The table below lists 9 films that contain oxygen with their electron affinity and band gap. All of these values come from r2SCAN calculations run in the unnamed code.

| crystal | crystal structure | film | electron affinity (eV) | band gap (eV) |
|---|---|---|---|---|
| SnO2(101) | rutile | 13.3 Å | 6.195 | 1.299 |
| GaHO2(010) | Pnma | 4.5 Å | 5.327 | 3.446 |
| Si6SO11(10-11) | – | 14 Å, S at the surface | 5.077 | 1.619 |
| Si6SeO11(10-11) | – | 14 Å, Se at the surface | 4.607 | 1.713 |
| SrSnO3(001) | Pnma | 11.4 Å | 4.318 | 1.918 |
| SiO2(10-11) | – | 14 Å, O at the surface | 4.252 | 2.828 |
| Li3AlGa2O6(010) | Cm | 4.6 Å | 3.559 | 2.885 |
| RbReO4(001) | I4_1/a | 16.2 Å | 3.128 | 4.717 |
| ThZrTiO6(010) | Cm | 3.9 Å | 2.784 | 4.201 |

Of all the crystals here, SnO2(101) has the largest electron affinity, at 6.195 eV, and ThZrTiO6(010) has the smallest, at 2.784 eV. In general, a larger electron affinity comes with a smaller band gap in this table, with some exceptions. One pair that breaks the pattern is GaHO2(010) and SrSnO3(001). The electron affinity of GaHO2(010) is 5.327 eV and that of SrSnO3(001) is 4.318 eV, yet the band gap of GaHO2(010), 3.446 eV, is larger than the 1.918 eV of SrSnO3(001).